The table below gives calculated Debye temperature, band gap and Poisson's ratio for 10 crystals that contain tellurium, obtained with PBE+D3(BJ) as implemented in SIESTA. Please note that the mean atomic mass is fixed by the formula alone and is not one of the calculated quantities.

```
crystal,structure,mean atomic mass (u),elastic Debye temperature (K),band gap (eV),Poisson's ratio
ZnHgTeSe,P3m1,118,155.25,0.0,0.38
Zn3Hg3Te2Se3S,P31m,110,173.10,0.2,0.37
HgCdTe2,P-4m2,142,138.91,0.2,0.39
Cd2TeSe,R3m,108,152.13,0.3,0.39
Cd2TeSe,P3m1,108,143.92,0.3,0.40
MgZn3Te2S2,P3m1,67,238.56,0.6,0.34
ZnCdTe2,P3m1,108,175.60,0.9,0.35
Mg3Ag2Te4,P-43m,89,143.78,1.1,0.40
MgTe,zinc blende,76,178.23,2.6,0.36
BaLiTeF,P4/nmm,73,256.64,2.9,0.25
```

On the whole, Poisson's ratio and Debye temperature move in opposite directions: where the Poisson's ratio is higher, the Debye temperature tends to be lower. The trend does not hold for Cd2TeSe (P3m1) and HgCdTe2. Although Cd2TeSe (P3m1) has the higher Poisson's ratio of the two (0.40 versus 0.39), its Debye temperature of 143.92 K is higher than that of HgCdTe2 (138.91 K).

Band gaps calculated with PBE+D3(BJ) are usually smaller than measured ones. The calculations say nothing about whether all of these crystals can be made. Some have only ever been proposed in theory.